This table holds the distance to the site's neighbours and change in volume per atom of 13 point defects in crystals that contain zinc, calculated with MACE-MPA-0+D3(BJ) in MACE.

| crystal | crystal structure | defect | mean distance to neighbours (Å) | change in volume (%) |
|---|---|---|---|---|
| ZnS | Cmc2_1 | 12.5% As, −1% biaxial strain in the (10-10) plane | 2.3633 | 1.05 |
| Mg2Zn2SiGeS8 | C2/m | Sb-doped, cell of 56 atoms | 2.5998 | 1.22 |
| ZnIn2S4 | R3m | 25% Sb | 2.9343 | 6.03 |
| Zn4TeSe3 | P-43m | In-doped, cell of 32 atoms | 2.6667 | 1.21 |
| MgZn7O8 | Amm2 | Ga-doped, cell of 32 atoms | 1.8896 | 0.14 |
| MgZn2O3 | R3 | Al-doped, cell of 24 atoms | 1.8016 | −0.48 |
| Zn8SeS7 | P3m1 | 14.3% Cl | 2.5337 | 1.98 |
| MgZnSeS | P3m1 | Sb-doped, cell of 36 atoms | 2.6104 | 1.08 |
| KMg3ZnAsO3 | Amm2 | Si-doped, cell of 36 atoms | 2.7173 | 3.46 |
| MgZnSi2N4 | Pc | C-doped, cell of 32 atoms | 1.7881 | 0.75 |
| Mg2Zn3O5 | R3m | 11.1% Ga | 1.8925 | 0.44 |
| MgZn2CdO4 | Pm | Au-doped, cell of 32 atoms | 2.4167 | 2.27 |
| Zn2GaNO2 | Cmc2_1 | Pb-doped, cell of 36 atoms | 2.2627 | 3.20 |

As a rule in this table, a larger distance to the site's neighbours goes together with a larger change in volume per atom. One pair that does not fit is Sb-doped MgZnSeS (distance to the site's neighbours 2.6104 Å, change in volume per atom 1.08 %) and Pb-doped Zn2GaNO2 (distance to the site's neighbours 2.2627 Å, change in volume per atom 3.20 %). The distance to the site's neighbours of Sb-doped MgZnSeS is larger, and still its change in volume per atom is smaller. Averaged over the 5 crystals that contain sulfur, the distance to the site's neighbours is 2.6083 Å. For the rest it is 2.1794 Å.